# Crystals of space group R3c that contain oxygen: calculated lattice parameter c, elastic constant C44 and volume per atom

In what follows, 7 crystals of space group R3c that contain oxygen are compared by their lattice parameter c, elastic constant C44 and volume per atom, all calculated with SevenNet-l3i5 in SevenNet.

| crystal | c (Å) | C44 (GPa) | volume per atom (Å³) |
|---|---|---|---|
| ZnSiO3 | 12.540 | 106.5 | 8.7 |
| ScAlO3 | 13.354 | 95.6 | 10.0 |
| TiAlO3 | 13.381 | 76.5 | 9.7 |
| PbGeO3 | 13.486 | 59.2 | 11.8 |
| AlInO3 | 13.533 | 83.1 | 10.6 |
| GdGaO3 | 13.536 | 57.5 | 11.8 |
| HfMnO3 | 14.444 | 75.4 | 12.3 |

A larger volume per atom is, for the most part, accompanied by a lower elastic constant C44. One exception is HfMnO3: its volume per atom is larger than that of GdGaO3 (12.3 Å³ against 11.8 Å³), yet its elastic constant C44, 75.4 GPa, is higher than that of GdGaO3, 57.5 GPa. At the top of the range in elastic constant C44 stands ZnSiO3 with 106.5 GPa, while GdGaO3, with 57.5 GPa, sits at the bottom.